### Current results on density of states near the Fermi level, change in volume per atom and distance to the site's neighbours for point defects in crystals that contain molybdenum

In this round I calculated density of states near the Fermi level, change in volume per atom and distance to the site's neighbours for 10 point defects in crystals that contain molybdenum using the unnamed code with r2SCAN, and I list the values here.

| crystal | crystal structure | defect | DOS within 0.4 eV of the Fermi level (states/eV per atom) | change in volume (%) | mean distance to neighbours (Å) |
|---|---|---|---|---|---|
| Mo3B | Cmcm | N-doped, cell of 24 atoms | 0.61 | −0.8 | 2.3140 |
| W2Mo3Si3 | Ibam | 16.7% Bi | 0.61 | 6.5 | 2.7194 |
| MoN | Amm2 | W-doped, −3% biaxial strain in the (10-10) plane, cell of 32 atoms | 0.51 | 0.1 | 2.1175 |
| MoSiC | I4mm | As-doped, cell of 27 atoms | 0.51 | 3.3 | 2.6275 |
| Mo3Ge | Pm-3n | 16.7% W | 0.47 | 0.3 | 2.8687 |
| W3Mo2 | I4/mmm | Ta-doped, cell of 25 atoms | 0.44 | 0.5 | 2.7575 |
| CrMo3N4 | P-6m2 | Cu-doped, cell of 32 atoms | 0.44 | 1.3 | 2.1511 |
| NbMo2CN2 | P3m1 | F-doped, cell of 24 atoms | 0.41 | 1.5 | 2.3162 |
| WMoN2 | P3m1 | S-doped, cell of 32 atoms | 0.39 | 2.8 | 2.3056 |
| Ti3MoSi8 | Imm2 | Hf-doped, cell of 60 atoms | 0.37 | 0.8 | 2.7128 |

Mo3Ge with 16.7% W comes out with the largest distance to the site's neighbours in the table, 2.8687 Å, while the smallest distance to the site's neighbours, 2.1175 Å, belongs to W-doped MoN. The values of change in volume per atom do not follow the distance to the site's neighbours in any obvious way. The distance to the site's neighbours of N-doped Mo3B, 2.3140 Å, is close to that of S-doped WMoN2, 2.3056 Å. The change in volume per atom is not, since I get −0.8 % and 2.8 %.